# Table of formation energy and volume per atom for crystals that contain thorium

The table lists the formation energy and volume per atom of 8 crystals that contain thorium. All values were calculated with LDA in the unnamed plane-wave code.

\begin{tabular}{lrrr}
\hline
crystal & structure & formation energy (eV/atom) & volume per atom (Å³) \\
\hline
ThSiO4 & I4\_1/amd & -3.7037 & 13.06 \\
ThHfSi2O8 & I-4m2 & -3.5636 & 11.76 \\
Th2CoN3 & Immm & -1.5911 & 13.44 \\
Th2ZnN3 & Immm & -1.4690 & 14.26 \\
ThPt3 & Cu3Au type & -1.0673 & 17.92 \\
ThPdSn & half-Heusler & -0.8965 & 24.67 \\
ThRh3 & Cu3Au type & -0.6874 & 16.48 \\
ThCd2 & P6/mmm & -0.2162 & 23.60 \\
\hline
\end{tabular}

The volume per atom and the formation energy tend to rise together. A larger volume per atom usually goes with a higher formation energy. An exception is ThSiO4. Its volume per atom of 13.06 Å³ is larger than the 11.76 Å³ of ThHfSi2O8. Its formation energy of −3.7037 eV/atom is lower than the −3.5636 eV/atom of ThHfSi2O8. The volume per atom ranges from 11.76 Å³ for ThHfSi2O8 to 24.67 Å³ for ThPdSn.